### Calculated minimum direct gap, lattice parameter a and formation energy of crystals of space group Fm-3m that contain oxygen

This table collects calculated minimum direct gap, lattice parameter a and formation energy for 11 crystals of space group Fm-3m that contain oxygen, obtained with r2SCAN in the unnamed plane-wave code. The mean atomic mass column is derived from the formula, not from the calculations.

```
crystal    mean atomic mass (u)  minimum direct gap (eV)  a (Å)  formation energy (eV/atom)
Sr2HfSnO6                  56.8                      4.9   8.18                       −3.05
Sr2ZrGeO6                  43.5                      4.8   7.93                       −3.06
Ba2TaGaO6                  62.1                      4.5   8.06                       −3.01
Ba2ScSbO6                  53.7                      4.2   8.22                       −2.96
Ba2LaTaO6                  69.1                      4.1   8.70                       −3.35
Ba2ZrHfO6                  64.0                      3.9   8.38                       −3.63
NaLaZr2O6                  44.0                      3.1   8.24                       −3.33
YNbPb2O6                   69.2                      2.7   8.37                       −2.45
CsLiTa2O6                  59.8                      2.6   8.06                       −2.66
Ba2NaReO6                  58.0                      2.4   8.30                       −2.55
KScTi2O6                   27.6                      1.5   7.68                       −2.94
```

Most crystals with a higher mean atomic mass also show a larger lattice parameter a. Ba2TaGaO6 has a higher mean atomic mass than NaLaZr2O6, 62.1 u against 44.0 u. Its lattice parameter a is nevertheless smaller, 8.06 Å against 8.24 Å.

The tendency likewise fails for CsLiTa2O6 and Ba2ScSbO6. With 59.8 u, CsLiTa2O6 exceeds Ba2ScSbO6 (53.7 u) in mean atomic mass, yet the lattice parameter a of CsLiTa2O6 (8.06 Å) is smaller than that of Ba2ScSbO6 (8.22 Å). Crystals that contain barium, 5 in number, have a mean lattice parameter a of 8.33 Å, while the rest average 8.08 Å.